# Density and volume per atom of crystals that contain tungsten

For 9 crystals that contain tungsten, the density and volume per atom were calculated with vdW-DF-cx using SIESTA 5.4.2, and the results are collected in the table below. The mean atomic mass is determined by the formula and does not depend on the calculations.

| crystal | structure | density (g/cm³) | mean atomic mass (u) | volume per atom (Å³) |
|---|---|---|---|---|
| WN | NiAs type | 16.30 | 99 | 10.075 |
| TaW5N6 | P-6m2 | 15.88 | 99 | 10.321 |
| Ag3W | Fm-3m | 12.76 | 127 | 16.505 |
| TiWN2 | Pmm2 | 10.98 | 65 | 9.817 |
| TiCu2W | P4mm | 10.81 | 90 | 13.785 |
| Zr2Hf2TiWN6 | C2 | 10.65 | 71 | 11.111 |
| WMoS4 | Cm | 6.38 | 68 | 17.692 |
| TiVW2S8 | Pmm2 | 5.66 | 60 | 17.664 |
| NbWMo2S8 | P-6m2 | 5.60 | 60 | 17.914 |

- The largest volume per atom here is that of NbWMo2S8, 17.914 Å³, and the smallest is found for TiWN2, 9.817 Å³.
- There is a general tendency for the volume per atom to fall as the density rises: a higher density mostly goes with a smaller volume per atom.
- Compare TaW5N6 with TiWN2: TaW5N6 has the higher density (15.88 g/cm³ against 10.98 g/cm³) but the larger volume per atom (10.321 Å³ against 9.817 Å³).
- Although TaW5N6 has the larger volume per atom, it is the denser of the two because its atoms are heavier on average: 99 u against 65 u for TiWN2. Since density is the mean atomic mass divided by the volume per atom, this accounts for the difference.
- Compare TiWN2 and TiCu2W. Their densities are close, 10.98 g/cm³ and 10.81 g/cm³, yet their volumes per atom are not: 9.817 Å³ for TiWN2 against 13.785 Å³ for TiCu2W.
- The 4 crystals that contain nitrogen have a mean volume per atom of 10.331 Å³, compared with 16.712 Å³ for the others.